Below are the substitution energy and distance to the site's neighbours of 12 tin-doped crystals, as calculated using PBEsol in VASP 6.6.1.

| crystal | crystal structure | defect | substitution energy (eV) | mean distance to neighbours (Å) |
|---|---|---|---|---|
| AlGaO3 | – | Sn-doped, sheet, cell of 35 atoms | 2.938 | 2.0425 |
| AlInCdO4 | R3m | Sn-doped, +1.5% biaxial strain in the (0001) plane, cell of 28 atoms | 0.296 | 2.1282 |
| HfTi2N3 | P-3m1 | Sn-doped, cell of 24 atoms | 6.820 | 2.1723 |
| CoNi3Si8 | I4/mmm | Sn-doped, cell of 24 atoms | 1.481 | 2.4474 |
| SiGe3 | P3m1 | Sn-doped, cell of 36 atoms | 0.284 | 2.5716 |
| Al2SbAs | R3m | Sn-doped, cell of 28 atoms | 1.101 | 2.6046 |
| Al2GaSb3 | P3m1 | Sn-doped, cell of 24 atoms | 0.713 | 2.6357 |
| MgIn2S4 | I4_1/amd | Sn-doped, cell of 28 atoms | 0.841 | 2.6719 |
| GaInSbAs | R3m | Sn-doped, cell of 28 atoms | 0.446 | 2.7784 |
| GeBiSbTe4 | – | Sn-doped, sheet, cell of 28 atoms | -0.179 | 3.0680 |
| Sb | R-3m | Sn-doped, cell of 32 atoms | -0.151 | 3.0868 |
| Sb2Te3 | C2/m | Sn-doped, cell of 30 atoms | -0.308 | 3.1125 |

- Sn-doped Sb2Te3 shows the largest distance to the site's neighbours in the table, at 3.1125 Å, whilst Sn-doped AlGaO3 shows the smallest, at 2.0425 Å.
- A larger distance to the site's neighbours tends to go with a lower substitution energy, although not in every case.
- This does not hold for every pair. Sn-doped Al2SbAs has the larger distance to the site's neighbours (2.6046 Å against 2.1282 Å for Sn-doped AlInCdO4), yet its substitution energy is higher: 1.101 eV against 0.296 eV.
- Splitting the table, the 6 crystals that contain antimony give a mean distance to the site's neighbours of 2.8810 Å and the others 2.3390 Å.

Only neutral defects are considered. Their energies assume exchange of atoms with the pure elements.